The following table contains calculated values of the minimum optical phonon frequency and basal-plane thermal expansion coefficient at 300 K for 11 crystals of space group P-3m1 that contain sulfur. The calculations were performed in VASP with PBEsol.

```
crystal    min. optical phonon at Γ (cm⁻¹)  basal-plane thermal expansion coefficient at 300 K (×10⁻⁶/K)
CdPb2S3                                 49                                                            15
SnPb2SeS2                               42                                                            25
MgPb2SeS2                               50                                                            16
Pb3Te2S                                 42                                                            20
La2SO2                                 106                                                             9
Mg2SnS3                                 75                                                            13
Y2SO2                                  141                                                             8
Bi2SO2                                  71                                                            17
MgPb2S3                                 50                                                            15
SnPb2S3                                 48                                                            23
CdPb2SeS2                               51                                                            16
```

A tendency is apparent: where the minimum optical phonon frequency is higher, the basal-plane thermal expansion coefficient at 300 K is usually smaller. One exception is Bi2SO2, compared with CdPb2S3. Although the minimum optical phonon frequency of Bi2SO2 is higher (71 cm⁻¹ against 49 cm⁻¹), its basal-plane thermal expansion coefficient at 300 K (17 ×10⁻⁶/K) is larger than that of CdPb2S3 (15 ×10⁻⁶/K). The 3 crystals that contain oxygen have a mean minimum optical phonon frequency of 106 cm⁻¹, compared with 51 cm⁻¹ for the remaining crystals.